**Overview of effective hole mass, lattice parameter a and band gap in crystals of space group C222 that contain nitrogen**

For 6 crystals of space group C222 that contain nitrogen, we calculated the effective hole mass, lattice parameter a and band gap with PBEsol in VASP 6.6.1, and the results are collected below. No calculation is needed for the mean atomic mass, which is fixed by the chemical formula.

| crystal | mean atomic mass (u) | hole mass (mₑ) | a (Å) | band gap (eV) |
|---|---|---|---|---|
| Y3AlGa3InN8 | 45.61 | 0.467 | 6.6018 | 1.71 |
| Y3AlGa2In2N8 | 48.43 | 0.772 | 6.5794 | 0.85 |
| Y3AlGa4N8 | 42.79 | 0.466 | 6.5221 | 1.77 |
| Y2Sc5InN8 | 39.34 | 0.362 | 6.5177 | 0.39 |
| Al2Ga4P3N3 | 38.98 | 0.494 | 4.9798 | 0.92 |
| Al2GaN3 | 27.62 | 0.613 | 4.4193 | 3.20 |

Y3AlGa3InN8 has the largest lattice parameter a in the table, at 6.6018 Å, while Al2GaN3 has the smallest lattice parameter a, at 4.4193 Å. The mean atomic mass and the lattice parameter a go roughly together in this table, in that a higher mean atomic mass usually comes with a larger lattice parameter a. Comparing Y3AlGa2In2N8 and Y3AlGa3InN8 shows an exception. The mean atomic mass is higher for Y3AlGa2In2N8 (48.43 u) than for Y3AlGa3InN8 (45.61 u). The lattice parameter a, however, is smaller for Y3AlGa2In2N8 (6.5794 Å) than for Y3AlGa3InN8 (6.6018 Å). Averaged over the 3 entries that contain indium, the lattice parameter a comes to 6.5663 Å, against 5.3071 Å for the remaining crystals.